The table below lists the formation energies of 14 crystals of three elements, as they were calculated with RPA@r2SCAN in VASP. Before these calculations, the structures had been relaxed with a different method, r2SCAN+D3(BJ). The mean atomic mass was not a result of the calculations. It followed directly from the formula.

| crystal | structure | mean atomic mass (u) | formation energy (eV/atom) |
|---|---|---|---|
| BiTeI | P3m1 | 154.5 | −0.460 |
| HfTeSe | P2_1/m | 128.4 | −1.195 |
| Hf2TeSe3 | Cm | 120.2 | −1.336 |
| HfTaSe4 | P-3m1 | 112.6 | −1.148 |
| AsTeI | P3m1 | 109.8 | −0.181 |
| In2TeSe | P-3m1 | 109.1 | −0.498 |
| SnTeSe | P2_1/m | 108.4 | −0.232 |
| PTeI | P3m1 | 95.2 | 0.017 |
| In2SeS | Cm | 85.2 | −0.667 |
| Ga2SeS | Cm | 62.6 | −0.707 |
| SiTeS | Ima2 | 62.6 | −0.436 |
| Si2TeS3 | Cm | 46.7 | −0.642 |
| GaInO3 | Cmc2_1 | 46.5 | −1.932 |
| SiCN2 | Pmn2_1 | 17.0 | 0.019 |

Among the crystals of the table, SiCN2 had the highest formation energy, at 0.019 eV/atom, and GaInO3 the lowest, at −1.932 eV/atom. No clear relation between the mean atomic mass and the formation energy appeared in this table.